Values of defect formation energy and maximum shift of a host atom are given for 13 point defects in crystals that contain titanium. All were obtained from MACE-MPA-0+D3(BJ) calculations performed with MACE 0.3.16.

| crystal | crystal structure | defect | defect formation energy (eV) | max. shift of a host atom (Å) |
|---|---|---|---|---|
| TiPtSi | Pnma | Pt-on-Ti antisite, cell of 24 atoms | 1.834 | 0.06 |
| ZrHfTi2Se8 | Pm | Hf-on-Ti antisite (site 2 of 2), cell of 24 atoms | −0.808 | 0.08 |
| Hf3TiSe4S4 | P3m1 | Se vacancy (site 1 of 4), cell of 47 atoms | 3.157 | 0.13 |
| CaTiSiO5 | C2/c | Ti-on-Si antisite, cell of 32 atoms | 0.054 | 0.18 |
| SrTiO3 | cubic perovskite | O interstitial, cell of 41 atoms | 3.508 | 0.31 |
| ZrHf2TiS8 | – | S vacancy (next to 2 Hf and 1 Ti), sheet, cell of 35 atoms | 2.447 | 0.33 |
| TiSnPb2O6 | Amm2 | O vacancy (site 4 of 5), cell of 29 atoms | 3.758 | 0.36 |
| ZrTi2Pb3O9 | Cmm2 | O vacancy (next to 2 Ti), cell of 29 atoms | 5.016 | 0.37 |
| Ba2TiO4 | I4/mmm | Ba interstitial, cell of 36 atoms | 4.222 | 0.52 |
| TiGaCl6 | – | Cl-on-Ga antisite, sheet, cell of 32 atoms | 2.377 | 0.55 |
| ThZrTiO6 | Cm | Th vacancy, cell of 35 atoms | 17.442 | 0.70 |
| HfTi3O8 | P2/m | Ti vacancy (site 1 of 2), cell of 23 atoms | 13.430 | 0.90 |
| Zr2HfTiO8 | I-4 | Zr vacancy (4-fold site), cell of 23 atoms | 14.582 | 1.26 |

Crystals with a larger maximum shift of a host atom generally have a higher defect formation energy as well. The Cl-on-Ga antisite in TiGaCl6 and the O interstitial in SrTiO3 are one exception. The Cl-on-Ga antisite in TiGaCl6 has the larger maximum shift of a host atom of the two, 0.55 Å compared with 0.31 Å, while its defect formation energy, 2.377 eV, is lower than that of the O interstitial in SrTiO3, 3.508 eV. The Zr vacancy in Zr2HfTiO8 has the largest maximum shift of a host atom in the table, 1.26 Å. The smallest value, 0.06 Å, belongs to the Pt-on-Ti antisite in TiPtSi. Averaged over the 8 crystals that contain oxygen, the maximum shift of a host atom is 0.57 Å. Over the other crystals it is 0.23 Å. The defects considered are neutral. Their energies are given with respect to exchange of atoms with the pure elements.